The table lists the band gaps of 10 crystals that contain germanium, calculated at the GLLB-SC level with GPAW. The crystal structures entering these calculations had been optimized with HSE06. The mean atomic mass is not a computed quantity but follows directly from the chemical formula.

| crystal | structure | band gap (eV) | mean atomic mass (u) |
|---|---|---|---|
| Ge2Bi2S5 | Cm | 1.3 | 80 |
| Si3Ge3N8 | C2 | 4.9 | 30 |
| Ge2Bi2Se5 | Cm | 0.9 | 106 |
| Si2GeSn3N8 | Cm | 2.5 | 43 |
| Ge2Bi2Te5 | Cm | 0.6 | 133 |
| Si2GeC | Cm | 1.5 | 35 |
| Cd4SiGeO8 | P2/m | 2.4 | 48 |
| Ge3Sn3N8 | Imm2 | 1.5 | 49 |
| SiGeO4 | P2_1 | 7.6 | 27 |
| GeC | zinc blende | 2.7 | 42 |

Among the crystals considered, SiGeO4 has the largest band gap (7.6 eV), while Ge2Bi2Te5 has the smallest (0.6 eV). Crystals with a higher mean atomic mass tend to have a smaller band gap. A counterexample is given by Si2GeSn3N8 and Si2GeC. With a mean atomic mass of 43 u, Si2GeSn3N8 exceeds Si2GeC (35 u) in this respect, but its band gap, 2.5 eV, is larger than the 1.5 eV found for Si2GeC. Separating the 5 crystals that contain silicon from the rest gives mean band gap values of 3.8 eV and 1.4 eV, respectively.